### Computed values of band gap on the k-point mesh and net spin moment per atom in crystals of four elements

The workflow computed band gap on the k-point mesh and net spin moment per atom for 9 crystals of four elements. It used r2SCAN as the method and VASP as the program. The results are collected in the following table. Before these calculations, the structures had been relaxed with PBE+U. A gap below 0.1 eV counts as zero. The mean atomic mass is not a calculated result. It follows directly from the chemical formula.

```
crystal      structure  mean atomic mass (u)  gap on the k-point mesh (eV)  net moment per atom (μB)
Ba4Cr2Co2O9       Fmm2                    54                          1.31                      0.00
K3MnSn2O7         C2/c                    40                          1.74                      0.00
RbCoSiO4          Pnma                    34                          0.60                      0.00
RbCrS2O6        P6_3mc                    30                          2.34                      0.30
Na3VP2O8          C2/c                    22                          0.78                      0.14
CrTlPbF6         P-31c                    64                          2.77                      0.33
MgMn2Co2O8        Imm2                    29                          1.19                      0.46
CsK2MnF6        I4/mmm                    38                          0.86                      0.40
CaNiC2O6           R-3                    22                          3.01                      0.20
```

No clear tendency links the band gap on the k-point mesh to the net spin moment per atom in these data.